Density and mean nearest-neighbour distance for crystals of two elements

For 10 crystals of two elements I ran PET-OMAD-S calculations in UPET 0.3.1. The table shows the resulting density and mean nearest-neighbour distance.

| crystal | structure | density (g/cm³) | mean nearest-neighbour distance (Å) |
|---|---|---|---|
| VN | zinc blende | 5.14 | 1.8964 |
| ReB | Cmcm | 16.41 | 2.0544 |
| TiCu2 | Cmcm | 7.54 | 2.5538 |
| Si3Sb4 | P6_3/m | 4.34 | 2.6257 |
| LiZn3 | P6_3/mmc | 6.25 | 2.6469 |
| Al4Ag | I4/mmm | 4.44 | 2.8235 |
| Au3Ge | Fm-3m | 15.83 | 2.8276 |
| Al5Ag | Pmmm | 4.14 | 2.8312 |
| Al3Ga | C2/m | 3.82 | 2.8344 |
| LiMg | P-3m1 | 1.22 | 3.0639 |

LiMg has the largest mean nearest-neighbour distance in the table at 3.0639 Å, and VN has the smallest mean nearest-neighbour distance at 1.8964 Å. As a rough trend, the entries with a higher density have a smaller mean nearest-neighbour distance. One case that doesn't fit is Au3Ge compared with VN. The density of Au3Ge is 15.83 g/cm³ and that of VN is 5.14 g/cm³, but the mean nearest-neighbour distance of Au3Ge (2.8276 Å) is larger than the 1.8964 Å of VN.